Crystals of space group R32: Debye temperature, shear modulus and Poisson's ratio

This table summarizes calculated values of Debye temperature, shear modulus and Poisson's ratio for 12 crystals of space group R32. Each value comes from PBEsol, as implemented in the unnamed code.

| crystal | elastic Debye temperature (K) | shear modulus (GPa) | Poisson's ratio |
|---|---|---|---|
| WTeO6 | 530.5 | 98.31 | 0.047 |
| Al5Mo | 617.0 | 90.82 | 0.208 |
| TaV2N3 | 800.5 | 253.98 | 0.211 |
| AlFeO3 | 742.6 | 103.81 | 0.289 |
| ScGaO3 | 616.0 | 83.96 | 0.316 |
| BaSr2Pt3Sb3 | 194.8 | 26.46 | 0.326 |
| YGaO3 | 489.1 | 64.27 | 0.335 |
| Ti3Ta3Al2 | 316.8 | 54.17 | 0.339 |
| Ba2SrPt3Sb3 | 179.8 | 23.05 | 0.343 |
| MnFeC2O6 | 503.8 | 40.70 | 0.345 |
| ZnSnO3 | 428.5 | 56.12 | 0.352 |
| Pd5Sn | 283.8 | 51.83 | 0.374 |

On the whole, the shear modulus is higher where the Debye temperature is higher, although the trend is not strict. An example of an exception is provided by MnFeC2O6 and Ti3Ta3Al2. The Debye temperature is higher for MnFeC2O6 (503.8 K) than for Ti3Ta3Al2 (316.8 K), but the shear modulus is lower for MnFeC2O6, at 40.70 GPa against 54.17 GPa. The highest shear modulus in the table belongs to TaV2N3 (253.98 GPa), and the lowest to Ba2SrPt3Sb3 (23.05 GPa).

Calculations of this kind do not show whether all of these crystals can be made, and some of them exist only on paper.